**Point defects in crystals that contain niobium: gap between filled and empty levels, change in volume per atom, distance to the site's neighbours and substitution energy**

Let us work through a set of 8 point defects in crystals that contain niobium. Their gap between filled and empty levels, change in volume per atom, distance to the site's neighbours and substitution energy were calculated with the unnamed code at the PBEsol level and are listed below.

```
crystal    crystal structure                      defect  gap between filled and empty levels (eV)  change in volume (%)  mean distance to neighbours (Å)  substitution energy (eV)
LiNbO2              P6_3/mmc  As-doped, cell of 32 atoms                                     0.000                 10.77                             2.48                      6.93
Ba2ScNbO6              Fm-3m  Sr-doped, cell of 40 atoms                                     0.000                  4.09                             2.31                      5.83
TaNbO5                  P2/m   H-doped, cell of 28 atoms                                     0.093                  5.04                             1.92                      4.44
LiNbO3                   R3c  Sn-doped, cell of 40 atoms                                     0.000                  4.72                             2.41                      4.23
YNbGe2O8                 I-4  In-doped, cell of 24 atoms                                     0.000                  5.54                             2.13                      1.88
ScNbO4                  P2/c  La-doped, cell of 24 atoms                                     3.470                  4.00                             2.37                      0.51
Ca2NbBiO6               Amm2  Sr-doped, cell of 40 atoms                                     3.128                  0.54                             2.49                      0.00
NbCu3S4                P-43m  Ta-doped, cell of 32 atoms                                     1.644                  0.18                             2.30                     −0.03
```

In most rows, the gap between filled and empty levels is smaller when the change in volume per atom is larger. This is a tendency rather than a strict rule. A departure from this is found for H-doped TaNbO5 and Sr-doped Ba2ScNbO6. Although the change in volume per atom of H-doped TaNbO5 is larger (5.04 % versus 4.09 %), its gap between filled and empty levels is larger (0.093 eV versus 0.000 eV). All defects here are neutral. Their energies refer to atoms exchanged with the pure elements.